# Table of elastic constant C12, minimum direct gap and refractive index for crystals that contain sulfur

For each of 9 crystals that contain sulfur, the table gives elastic constant C12, minimum direct gap and refractive index. Values are results of PBE+D3(BJ) calculations carried out with VASP 6.6.1.

```
crystal,C12 (GPa),minimum direct gap (eV),long-wavelength refractive index
SiS2 (I-42d),-1.96,2.990,2.34
Al2SeS (P6_3mc),27.06,2.354,2.52
HfS2 (CdI2 type),27.14,1.801,3.01
MoS2 (R3m),57.28,1.774,3.61
SnS2 (CdI2 type),32.81,1.738,2.84
MoS2 (P6_3/mmc),55.50,1.707,3.57
AlGaSeS (P3m1),26.86,1.679,2.59
MoSeS (P6_3mc),47.32,1.595,3.70
MoTeS (P6_3mc),38.92,1.298,4.06
```

In this table the elastic constant C12 is highest for MoS2 (R3m) and lowest for SiS2, with values of 57.28 GPa and -1.96 GPa. The refractive index and the elastic constant C12 broadly rise together: a higher refractive index usually comes with a higher elastic constant C12. MoTeS and MoS2 (R3m) do not follow this tendency. MoTeS has the higher refractive index (4.06 against 3.61), but its elastic constant C12 (38.92 GPa) is lower than that of MoS2 (R3m) (57.28 GPa).